**Table of band gap, formation energy, mean nearest-neighbour distance and density for crystals of space group Cm that contain arsenic**

The table lists the calculated band gap, formation energy, mean nearest-neighbour distance and density of 8 crystals of space group Cm that contain arsenic, obtained with r2SCAN in GPAW. Such calculations leave open whether every one of these crystals can be made, and some are known only on paper.

```
crystal      band gap (eV)  formation energy (eV/atom)  mean nearest-neighbour distance (Å)  density (g/cm³)
Ga4Sb3As             0.000                     -0.2789                                 2.56             5.49
AlInAuAs3            0.000                     -0.1628                                 2.50             6.21
In3SbAsP             0.000                     -0.3222                                 2.62             5.38
Al2InBi2As           0.000                     -0.1730                                 2.60             5.99
AlInTlAs3            0.171                     -0.3231                                 2.53             5.86
Ga6Sb5As             0.185                     -0.2643                                 2.59             5.51
AlGaIn8As10          0.338                     -0.4177                                 2.57             5.40
Al5Ga3As8            1.530                     -0.5665                                 2.46             4.27
```

Band gap and formation energy tend to move in opposite directions, a larger band gap mostly going with a lower formation energy. Ga6Sb5As departs from this: its band gap is larger than that of In3SbAsP (0.185 eV against 0.000 eV), yet its formation energy is higher (-0.2643 eV/atom against -0.3222 eV/atom). The band gap averages 0.513 eV among the 4 crystals that contain gallium and 0.043 eV among the rest.